### Crystals of three elements: calculated formation energy and Fermi velocity

Here are the formation energy and Fermi velocity I calculated for 6 crystals of three elements, using PBE as implemented in VASP. The column with the mean atomic mass needs no calculation, as it is fixed by the formula.

| crystal | structure | formation energy (eV/atom) | mean atomic mass (u) | mean Fermi velocity (×10⁵ m/s) |
|---|---|---|---|---|
| AlNiCu | I-4m2 | 0.02 | 49.7 | 6.956 |
| PtRhIr2 | P4mm | 0.00 | 170.6 | 4.664 |
| NbAlTe2 | P-3m1 | −0.09 | 93.8 | 3.737 |
| ZrRu2W | P4/mmm | −0.16 | 119.3 | 3.374 |
| Cr2SiP | P-6m2 | −0.37 | 40.8 | 2.686 |
| LaCuO2 | P3m1 | −1.98 | 58.6 | 1.631 |

There is no exception at all to the rule that the crystals follow the same sequence in formation energy as in Fermi velocity. AlNiCu comes out with the highest formation energy in the table (0.02 eV/atom), and LaCuO2 with the lowest formation energy (−1.98 eV/atom).